## Distance to the site's neighbours, density of states near the Fermi level and change in volume per atom for a set of point defects in crystals that contain chromium

The following table presents calculated values of the distance to the site's neighbours, density of states near the Fermi level and change in volume per atom for 15 point defects in crystals that contain chromium. The calculations were performed in VASP 6.6.1 with PBEsol.

| crystal | crystal structure | defect | mean distance to neighbours (Å) | DOS within 0.4 eV of the Fermi level (states/eV per atom) | change in volume (%) |
|---|---|---|---|---|---|
| NbCrO4 | I-4m2 | 5% N | 1.9227 | 0.29 | -0.259 |
| Sr3CrN3 | P6_3/m | Fe-doped, cell of 28 atoms | 1.7377 | 0.31 | -0.774 |
| CrO2 | P4_2/mnm | Ga-doped, cell of 24 atoms | 1.9549 | 0.37 | 0.636 |
| CrMoC2 | P6_3/mmc | Hf-doped, cell of 32 atoms | 2.2573 | 0.40 | 1.499 |
| Ti2CrN3 | Immm | 25% Bi | 2.3361 | 0.41 | 14.173 |
| Cr2Mo2CN3 | P3m1 | 25% V | 2.0812 | 0.45 | 1.014 |
| Ta3CrMo2N6 | P3m1 | 16.7% O | 2.2772 | 0.48 | 0.498 |
| Cr2CoO4 | spinel | Mg-doped, cell of 28 atoms | 1.9757 | 0.48 | 0.506 |
| Cr2Se3 | R-3 | 25% Co | 2.4207 | 0.57 | -7.628 |
| Cr2AlB2 | Cmmm | Cd-doped, +1% biaxial strain in the (100) plane, cell of 25 atoms | 2.3442 | 0.60 | 0.859 |
| Cr3MoB4 | Amm2 | 11.1% W | 2.2796 | 0.62 | 2.214 |
| Cr3Ga | Pm-3n | Ge-doped, cell of 32 atoms | 2.5351 | 0.67 | 0.114 |
| Cr2GaC | P6_3/mmc | 12.5% N | 1.9282 | 0.93 | 0.084 |
| HfCrFe2 | P4/mmm | 25% Zr | 2.7867 | 1.22 | 0.385 |
| Nb2CrCo3 | P6_3/mmc | 25% Zn | 2.4031 | 1.22 | 0.503 |

For the crystals considered here, the distance to the site's neighbours and the change in volume per atom vary largely independently of each other. Among these crystals, the change in volume per atom is largest for Ti2CrN3 with 25% Bi (14.173 %) and smallest for Cr2Se3 with 25% Co (-7.628 %). With values of 2.3361 Å and 2.3442 Å, Ti2CrN3 with 25% Bi and Cd-doped Cr2AlB2 are nearly alike in distance to the site's neighbours, whereas their change in volume per atom of 14.173 % and 0.859 % sets them clearly apart.